Calculated volume per atom and lattice parameter c for crystals with the hcp structure

We start from 11 crystals with the hcp structure. For each of them the table gives the volume per atom and lattice parameter c, calculated at the SCAN level with GPAW 26.7.0.

| crystal | volume per atom (Å³) | c (Å) |
|---|---|---|
| Ti | 17.179 | 4.6252 |
| Zr | 23.302 | 5.1539 |
| In | 25.961 | 5.3230 |
| Ru | 13.371 | 4.2433 |
| Cu | 11.409 | 4.1575 |
| Tl | 29.566 | 5.4284 |
| Pd | 14.931 | 4.6004 |
| Sn | 26.847 | 5.3102 |
| Ta | 18.086 | 5.1326 |
| Ni | 10.469 | 4.0825 |
| Au | 17.471 | 4.8668 |

The volume per atom ranges from 10.469 Å³ for Ni to 29.566 Å³ for Tl. In most cases, the crystal with the larger volume per atom also has the larger lattice parameter c. A counterexample is found in Sn and In: 26.847 Å³ against 25.961 Å³ in volume per atom, so Sn has the larger volume per atom, but 5.3102 Å against 5.3230 Å in lattice parameter c, so its lattice parameter c is smaller.